Listed here are 6 crystals that contain tin together with their volume per atom and c-axis phonon-limited resistivity at 300 K, each value having been calculated at the PBEsol level in the unnamed code.

```json
[
  {"crystal": "CuSn", "structure": "NiAs type", "volume per atom (Å³)": 18.3, "c-axis phonon-limited resistivity at 300 K (μΩ cm)": 6.70},
  {"crystal": "AuPdSnSb", "structure": "P3m1", "volume per atom (Å³)": 21.3, "c-axis phonon-limited resistivity at 300 K (μΩ cm)": 20.52},
  {"crystal": "V2Sn", "structure": "I4/mmm", "volume per atom (Å³)": 15.4, "c-axis phonon-limited resistivity at 300 K (μΩ cm)": 25.13},
  {"crystal": "SnP", "structure": "I4mm", "volume per atom (Å³)": 21.7, "c-axis phonon-limited resistivity at 300 K (μΩ cm)": 28.58},
  {"crystal": "SnAs", "structure": "I4mm", "volume per atom (Å³)": 24.2, "c-axis phonon-limited resistivity at 300 K (μΩ cm)": 44.89},
  {"crystal": "SnSb", "structure": "I4mm", "volume per atom (Å³)": 29.3, "c-axis phonon-limited resistivity at 300 K (μΩ cm)": 58.09}
]
```

As a rule, those crystals whose volume per atom is larger also have a c-axis phonon-limited resistivity at 300 K that is higher. Not every crystal fits. CuSn has a larger volume per atom than V2Sn (18.3 Å³ against 15.4 Å³), but a lower c-axis phonon-limited resistivity at 300 K (6.70 μΩ cm against 25.13 μΩ cm). Of all the entries, SnSb shows the highest c-axis phonon-limited resistivity at 300 K (58.09 μΩ cm) and CuSn the lowest (6.70 μΩ cm).